Tabulated are calculated minimum direct gap, effective electron mass, lattice parameter c and mean nearest-neighbour distance (SCAN, VASP) for 8 crystals of space group R-3c that contain oxygen.

```
crystal,minimum direct gap (eV),electron mass (mₑ),c (Å),mean nearest-neighbour distance (Å)
Cs6Br4O,2.2,0.386,17.4575,3.1643
LiNbO3,2.9,0.621,13.7802,1.9649
LuScO3,3.5,0.680,14.4704,2.0191
LuYO3,3.6,0.481,14.2154,2.1646
NaNO3,3.8,2.525,15.9626,1.4764
LaAlO3,4.5,0.721,13.0847,2.0210
LaScO3,4.7,1.164,13.8645,2.1450
ScBO3,4.9,1.453,15.2598,1.5269
```

Across the table, the minimum direct gap gives little indication of the lattice parameter c. The lattice parameter c is largest for Cs6Br4O, at 17.4575 Å, and smallest for LaAlO3, at 13.0847 Å.